# Films that contain aluminium, calculated ionisation energy and band gap

I calculated the ionisation energy and band gap for 12 films that contain aluminium with PBEsol+D3, using GPAW 26.7.0, and list the results below. All structures used here had first been relaxed with PBE.

| crystal | crystal structure | film | ionisation energy (eV) | band gap (eV) |
|---|---|---|---|---|
| LiAlO2(001) | P4_12_12 | 9.4 Å | 6.324 | 3.766 |
| GaAlN2(100) | Pmn2_1 | 9.5 Å | 5.926 | 2.335 |
| GaAlP2(100) | P-4m2 | 5.8 Å | 5.608 | 0.472 |
| Al2O3(0001) | R-3c | 4.4 Å | 5.605 | 3.408 |
| Al2PN(11-20) | P3m1 | 5.2 Å | 5.339 | 1.349 |
| Al5Ga5As6P4(11-20) | – | 10 Å, P at the surface | 5.309 | 0.791 |
| AlIn2AsP2(11-20) | P3m1 | 6.2 Å | 5.272 | 0.629 |
| AlGa3As2P2(010) | Cm | 8.0 Å | 5.228 | 1.193 |
| GaAlAs2(11-20) | – | 10 Å, As at the surface | 5.185 | 0.783 |
| AlGaInAs3(11-20) | P3m1 | 8.3 Å | 5.132 | 1.149 |
| Al3Ga3Sb3As2P(10-10) | P31m | 6.3 Å | 5.089 | 0.398 |
| Al5Ga5Sb4As6(11-20) | – | 10 Å, Sb at the surface | 4.665 | 0.344 |

On the whole, the band gap rises with the ionisation energy, though not for every pair. GaAlP2(100) and AlGa3As2P2(010) go against this: GaAlP2(100) has the higher ionisation energy of the two (5.608 eV against 5.228 eV), yet its band gap is smaller (0.472 eV against 1.193 eV).

With ionisation energy values of 5.608 eV and 5.605 eV, GaAlP2(100) and Al2O3(0001) are almost equal in this respect, yet their band gap differs clearly: 0.472 eV against 3.408 eV. The ionisation energy is highest for LiAlO2(001) and lowest for Al5Ga5Sb4As6(11-20).